Crystals of space group P6/mmm: volume per atom and density

The table below lists the volume per atom and density of 12 crystals of space group P6/mmm, all calculated with MACE-MPA-0 in MACE.

```
crystal     volume per atom (Å³)  density (g/cm³)
HfCo6Ge6                  13.316             9.28
NdRu3Si2                  16.796             8.30
ZrFe6Ge6                  13.849             7.95
ZrB2                      10.442             5.98
Mo                        16.281             9.79
CaZrRh6Si4                16.035             7.43
NbB2                       9.540             6.64
HfFe6Ge6                  13.786             8.80
LaFe3Si2                  15.042             6.67
Li3N                      10.934             1.32
ThNi2                     18.326            10.55
TiFe6Ge6                  13.492             7.75
```

ThNi2 has the largest volume per atom in the table, at 18.326 Å³. The smallest volume per atom belongs to NbB2, at 9.540 Å³. On the whole, the volume per atom goes up with the density: where the density is higher, the volume per atom is mostly larger too. An example that does not fit is HfCo6Ge6, whose density of 9.28 g/cm³ is higher than the 7.43 g/cm³ of CaZrRh6Si4, while its volume per atom, at 13.316 Å³, is smaller than the 16.035 Å³ of CaZrRh6Si4. Density is the mean atomic mass divided by the volume per atom. With mass in u and volume in Å³, multiply by 1.6605 to get g/cm³. Do not expect a simple trend in TiFe6Ge6 13.492 Å³, ZrFe6Ge6 13.849 Å³, HfFe6Ge6 13.786 Å³: a single element moves down its group, but the volume per atom neither rises nor falls throughout. Among the 3 crystals that contain silicon, the volume per atom averages 15.958 Å³, while the other crystals average 13.330 Å³. Although NbB2 and LaFe3Si2 hardly differ in density (6.64 g/cm³, 6.67 g/cm³), they differ clearly in volume per atom (9.540 Å³, 15.042 Å³).